**Data: band gaps of crystals of space group R-3m that contain chlorine**

Below are band gaps for 6 crystals of space group R-3m that contain chlorine. The values were computed with PBE+D3(BJ), using GPAW. Mean atomic mass is fixed by the formula and is not a calculated quantity.

```
crystal	band gap (eV)	mean atomic mass (u)
InAgCl4	0.954	60.75
BaHgCl2F2	2.283	74.47
LiInCl4	1.966	43.93
InAuCl4	0.874	75.60
BaCdCl2F2	3.126	59.77
InCuCl4	0.319	53.36
```

Band gap: maximum 3.126 eV (BaCdCl2F2), minimum 0.319 eV (InCuCl4). For these crystals, band gap and mean atomic mass are not related in any evident way. With only one element changing down its group, the band gap does not move monotonically (InCuCl4 0.319 eV, InAgCl4 0.954 eV, InAuCl4 0.874 eV).